### Data set on crystals of space group P6_3/mmc: bulk modulus and elastic constant C11

In the table, 8 crystals of space group P6_3/mmc are listed together with their bulk modulus and elastic constant C11, obtained from PET-OMat-S+D3(BJ) calculations performed in UPET.

| crystal | bulk modulus (GPa) | C11 (GPa) |
|---|---|---|
| ScN | 164.7 | 229.18 |
| WSe2 | 56.5 | 189.64 |
| MoSe2 | 54.3 | 171.30 |
| CaReH9 | 42.1 | 79.50 |
| SrReH9 | 37.5 | 84.36 |
| NaBeBi | 35.3 | 132.47 |
| InS | 31.0 | 75.28 |
| KHgSb | 25.5 | 72.56 |

The lowest bulk modulus was calculated for KHgSb, 25.5 GPa, whereas ScN reaches the highest bulk modulus in the set, 164.7 GPa. In general, the bulk modulus is higher where the elastic constant C11 is higher. Compare NaBeBi and CaReH9: the elastic constant C11 is higher for NaBeBi (132.47 GPa against 79.50 GPa), whereas the bulk modulus of NaBeBi is lower (35.3 GPa against 42.1 GPa). This does not follow the tendency.